# Elastic constant C11 and volume per atom, calculated for crystals with the rock-salt structure

This brief covers 6 crystals with the rock-salt structure. Their elastic constant C11 and volume per atom were calculated with PBE, run in VASP.

```
crystal  C11 (GPa)  volume per atom (Å³)
BiSe         107.0                29.233
CdS          119.1                20.803
SnS          129.6                25.012
SnAs         141.0                24.458
TiSi         256.9                16.503
LuS          262.0                19.440
```

The volume per atom of BiSe is the largest in the table, at 29.233 Å³, and that of TiSi the smallest, at 16.503 Å³. The volume per atom and the elastic constant C11 broadly run in opposite directions: crystals with a larger volume per atom generally have a lower elastic constant C11. Compare SnS with CdS: the volume per atom is 25.012 Å³ against 20.803 Å³, so larger for SnS, while the elastic constant C11 of SnS is higher, 129.6 GPa against 119.1 GPa.